Below are calculated maximum zone-centre phonon frequency without LO shift and volume per atom for 14 crystals with the rock-salt structure. The method throughout is r2SCAN+D3(BJ)-ATM, and the code is the unnamed code.

```
crystal  max. phonon at Γ, no LO shift (cm⁻¹)  volume per atom (Å³)
NaI                                     124.8                 32.84
CaTe                                    163.6                 31.89
CaSe                                    186.0                 25.71
NaBr                                    147.0                 25.70
NaCl                                    182.5                 21.58
MgSe                                    191.7                 20.17
KF                                      200.7                 18.53
MgS                                     247.1                 17.35
SrO                                     219.5                 17.02
CaO                                     290.5                 13.64
NaH                                     567.5                 13.41
NaF                                     270.2                 11.95
ZnO                                     247.7                  9.65
TiN                                     530.3                  9.41
```

No crystal in the table has a volume per atom above that of NaI (32.84 Å³) or below that of TiN (9.41 Å³). The volume per atom and the maximum zone-centre phonon frequency without LO shift mostly move in opposite directions here, with a few crystals out of step. For CaO and ZnO the rule breaks down. The volume per atom is 13.64 Å³ for CaO and 9.65 Å³ for ZnO, while the maximum zone-centre phonon frequency without LO shift is 290.5 cm⁻¹ for CaO and 247.7 cm⁻¹ for ZnO, so the maximum zone-centre phonon frequency without LO shift of CaO is higher.